This table gives 11 crystals of space group C2/m that contain boron and their Debye temperature, lattice parameter b and lattice parameter c. All values come from PET-OMat-S calculations run in UPET.

```
crystal,elastic Debye temperature (K),b (Å),c (Å)
Ni2BC,523.8,3.264,5.62
MnFeB8,1176.0,2.963,7.06
FeNiB8,893.2,3.035,7.08
CrCoB8,1138.4,2.944,7.12
CrFeB8,1178.6,2.917,7.12
FeReB8,861.8,2.993,7.24
FeMoB8,1041.8,2.970,7.30
FeWB8,870.2,2.979,7.31
CrMoB8,1123.8,2.918,7.44
CrWB8,935.7,2.923,7.44
ZnFeB8,821.8,3.045,7.47
```

Of the crystals in the table, CrFeB8 has the highest Debye temperature, at 1178.6 K. Ni2BC has the lowest, at 523.8 K. Crystals with a higher Debye temperature mostly have a smaller lattice parameter b. Compare MnFeB8 and CrMoB8. The Debye temperature is 1176.0 K for MnFeB8 and 1123.8 K for CrMoB8. The lattice parameter b is 2.963 Å for MnFeB8 and 2.918 Å for CrMoB8. So MnFeB8 has the higher Debye temperature but the larger lattice parameter b. The 4 crystals that contain chromium have a mean Debye temperature of 1094.1 K. The others have a mean of 884.1 K.